For 7 crystals of two elements, the formation energy, mean nearest-neighbour distance and band gap were calculated with rVV10 in Quantum ESPRESSO 7.5, and the results are collected in the following table.

| crystal | formation energy (eV/atom) | mean nearest-neighbour distance (Å) | band gap (eV) |
|---|---|---|---|
| PbBr2 (R-3m) | -1.1733 | 3.07 | 2.25 |
| InSe (rock salt) | -0.4584 | 2.98 | 0.00 |
| GeTe (Pnma) | -0.0984 | 2.90 | 0.59 |
| Zr3Al (Pm-3n) | -0.2325 | 2.86 | 0.00 |
| CdCl2 (R-3m) | -1.2760 | 2.68 | 3.02 |
| Al2Cu (CdI2 type) | -0.0988 | 2.59 | 0.00 |
| BN (P-6m2) | -1.3440 | 1.45 | 4.29 |

As a rule, though not without exceptions, the crystals with the larger band gaps are those with the lower formation energies. An exception is provided by GeTe and InSe. The band gap is larger for GeTe, at 0.59 eV compared with 0.00 eV, yet the formation energy of GeTe is higher, at -0.0984 eV/atom compared with -0.4584 eV/atom.